Calculated lattice parameter b, bulk modulus and lattice parameter c for crystals of space group Pmmm that contain oxygen

Calculations with SevenNet-0 in SevenNet supplied the lattice parameter b, bulk modulus and lattice parameter c for the 10 crystals of space group Pmmm that contain oxygen listed here.

| crystal | b (Å) | bulk modulus (GPa) | c (Å) |
|---|---|---|---|
| BaSrCoNiO5 | 5.6907 | 106 | 5.701 |
| SnSiO4 | 6.4495 | 219 | 6.494 |
| Na3InO2 | 4.5122 | 33 | 6.986 |
| TaRuO4 | 6.7026 | 233 | 6.621 |
| HfSiGe2O8 | 6.4292 | 220 | 6.431 |
| ZrHf2SnO8 | 6.8716 | 188 | 6.906 |
| HfTa2NbO8 | 6.9449 | 199 | 6.970 |
| TaNbO4 | 7.0680 | 219 | 7.071 |
| BaSrTiSnO6 | 5.7411 | 153 | 5.762 |
| BaSrTiNbO6 | 5.7328 | 160 | 5.738 |

Of all the entries, TaRuO4 shows the highest bulk modulus and Na3InO2 the lowest: 233 GPa against 33 GPa. As a rule, though not without exceptions, the lattice parameter b rises with the bulk modulus. The tendency does not hold everywhere. For HfSiGe2O8, the bulk modulus is 220 GPa, above the 188 GPa of ZrHf2SnO8, but the lattice parameter b of HfSiGe2O8, 6.4292 Å, is smaller than that of ZrHf2SnO8, 6.8716 Å. The comparison of TaRuO4 with TaNbO4 yields a further exception. Here TaRuO4 shows the higher bulk modulus, 233 GPa against 219 GPa for TaNbO4, and still its lattice parameter b is smaller, namely 6.7026 Å rather than 7.0680 Å.